# Summary of band gaps for crystals of space group C2/m that contain tin

Calculations with r2SCAN+rVV10 in VASP gave the band gaps listed here for 8 crystals of space group C2/m that contain tin. Before these calculations, the crystal structures were relaxed with PBEsol. The mean atomic mass needed no calculation beyond the formula.

| crystal | band gap (eV) | mean atomic mass (u) |
|---|---|---|
| SiGe2SnO8 | 2.5 | 35 |
| GeSn3O8 | 1.6 | 46 |
| HfSn3O8 | 2.6 | 55 |
| ZrHf2SnO8 | 3.0 | 58 |
| GeSn | 0.0 | 96 |
| PbSnS2 | 0.0 | 98 |
| SnPb2TeS2 | 0.3 | 121 |
| CuAu2Sn3 | 0.0 | 136 |

Across the table, the 4 crystals that contain oxygen had a mean band gap of 2.4 eV, and the others one of 0.1 eV. On the whole, the band gap fell as the mean atomic mass rose, though not in every case. ZrHf2SnO8 and SiGe2SnO8 went against this. ZrHf2SnO8 had the higher mean atomic mass, 58 u against 35 u, but its band gap, 3.0 eV, was larger than the 2.5 eV of SiGe2SnO8.